**Table of density of states near the Fermi level, change in volume per atom and substitution energy, point defects in crystals that contain sulfur**

Scope: 8 point defects in crystals that contain sulfur. Quantities: density of states near the Fermi level, change in volume per atom and substitution energy. All were calculated with PBE+D3(BJ) in the unnamed plane-wave code.

\begin{tabular}{lrrrrr}
\hline
crystal & crystal structure & defect & DOS within 0.4 eV of the Fermi level (states/eV per atom) & change in volume (\%) & substitution energy (eV) \\
\hline
TaMoTeS3 & P3m1 & V-doped, cell of 24 atoms & 0.38 & -1.3 & 0.7 \\
PdS2 & Pbca & Cu-doped, cell of 24 atoms & 0.34 & -3.9 & 0.6 \\
HfNbS4 & P-3m1 & Sb-doped, cell of 24 atoms & 0.24 & 4.4 & 2.5 \\
ZrSnSe2S2 & P2/m & Bi-doped, cell of 24 atoms & 0.25 & 1.4 & 1.0 \\
TaWSe3S & P3m1 & Bi-doped, cell of 24 atoms & 0.24 & 4.4 & 4.3 \\
Ti2Se3S & P3m1 & As-doped, cell of 24 atoms & 0.35 & -1.1 & 1.5 \\
TaMoS4 & P-6m2 & W-doped, cell of 24 atoms & 0.33 & 0.1 & 0.1 \\
TaMo3S8 & P-6m2 & Re-doped, cell of 36 atoms & 0.29 & -0.8 & 1.5 \\
\hline
\end{tabular}

The trend is negative. Crystals whose density of states near the Fermi level is higher usually show a smaller change in volume per atom. The trend fails for V-doped TaMoTeS3 and Cu-doped PdS2. Of the two, V-doped TaMoTeS3 has the higher density of states near the Fermi level, at 0.38 states/eV per atom against 0.34 states/eV per atom. Yet its change in volume per atom of -1.3 % is larger than the -3.9 % of Cu-doped PdS2. Mean density of states near the Fermi level: 0.33 states/eV per atom for the 3 crystals that contain molybdenum, 0.28 states/eV per atom for the rest.

The defect energies assume neutral defects. Atoms added or removed come from or go to the pure elements.